I calculated the defect formation energy, outward shift of the neighbours and maximum shift of a host atom of 12 caesium vacancies with r2SCAN, using the unnamed code, and the values are collected in the table below.

```
crystal,crystal structure,defect,defect formation energy (eV),mean outward shift of neighbours (Å),max. shift of a host atom (Å)
CsGeI3,R3m,"Cs vacancy, cell of 44 atoms",4.06,0.09,0.17
Cs2LiYCl6,Fm-3m,"Cs vacancy, cell of 29 atoms",6.23,0.04,0.07
CsCl,CsCl type,"Cs vacancy, cell of 31 atoms",0.85,0.12,0.23
CsVBr3,P6_3/mmc,"Cs vacancy, cell of 29 atoms",3.05,0.03,0.06
CsO2,I4/mmm,"Cs vacancy, −2% biaxial strain in the (001) plane, cell of 23 atoms",3.96,0.02,0.14
CsSeO4,I4_1/amd,"Cs vacancy, cell of 23 atoms",7.07,0.06,0.21
Cs2SiF6,Fm-3m,"Cs vacancy, cell of 35 atoms",7.85,0.08,0.09
Cs3NbO8,I-42m,"Cs vacancy (8-fold site), cell of 47 atoms",4.22,0.08,0.15
CsAgF3,I4/mcm,"Cs vacancy, cell of 29 atoms",5.48,0.03,0.10
CsCd4As3,R-3m,"Cs vacancy, cell of 31 atoms",2.26,-0.01,0.06
ThCs2Cl6,P-3m1,"Cs vacancy, cell of 26 atoms",6.31,0.09,0.14
CsOs2O6,Fd-3m,"Cs vacancy, cell of 35 atoms",4.12,0.04,0.14
```

I see a general trend: a larger maximum shift of a host atom usually comes with a larger outward shift of the neighbours. The Cs vacancy in CsO2 and the Cs vacancy in Cs2LiYCl6 don't fit the trend. Although the Cs vacancy in CsO2 has the larger maximum shift of a host atom (0.14 Å versus 0.07 Å), its outward shift of the neighbours is smaller: 0.02 Å against 0.04 Å. These are neutral defects, with energies referred to the pure elements for the atoms added or removed.